### Point defects in crystals that contain sulfur: calculated maximum shift of a host atom, defect formation energy and gap between filled and empty levels

The table below lists the maximum shift of a host atom, defect formation energy and gap between filled and empty levels of 6 point defects in crystals that contain sulfur, as calculated with r2SCAN in VASP.

| crystal | crystal structure | defect | max. shift of a host atom (Å) | defect formation energy (eV) | gap between filled and empty levels (eV) |
|---|---|---|---|---|---|
| Sr2SnS4 | Ama2 | Sr vacancy (7-fold site), cell of 27 atoms | 1.56 | 6.632 | 1.929 |
| KLi2PS4 | I-42m | Li-on-P antisite, cell of 32 atoms | 0.92 | 2.947 | 2.335 |
| Ge4Te3S | Pm | Te-on-Ge antisite (site 4 of 4), cell of 32 atoms | 0.59 | 1.069 | 0.000 |
| Sn2SO3 | R-3m | Sn interstitial, cell of 25 atoms | 0.51 | 1.839 | 0.789 |
| La3AgSiS7 | P6_3 | Ar interstitial, cell of 25 atoms | 0.90 | 3.023 | 2.340 |
| Na4Ag4Te2SeS | I4mm | Se-on-Ag antisite, cell of 24 atoms | 0.62 | 1.232 | 0.000 |

As a broad tendency, the crystals with a larger gap between filled and empty levels are also the ones with a higher defect formation energy, though not in every case. A counterexample appears with the Li-on-P antisite in KLi2PS4 and the Sr vacancy in Sr2SnS4: with 2.335 eV against 1.929 eV, the Li-on-P antisite in KLi2PS4 has the larger gap between filled and empty levels, and still its defect formation energy is lower, at 2.947 eV compared with 6.632 eV.

The workflow considers neutral defects only, with energies for atoms taken from or given to the pure elements.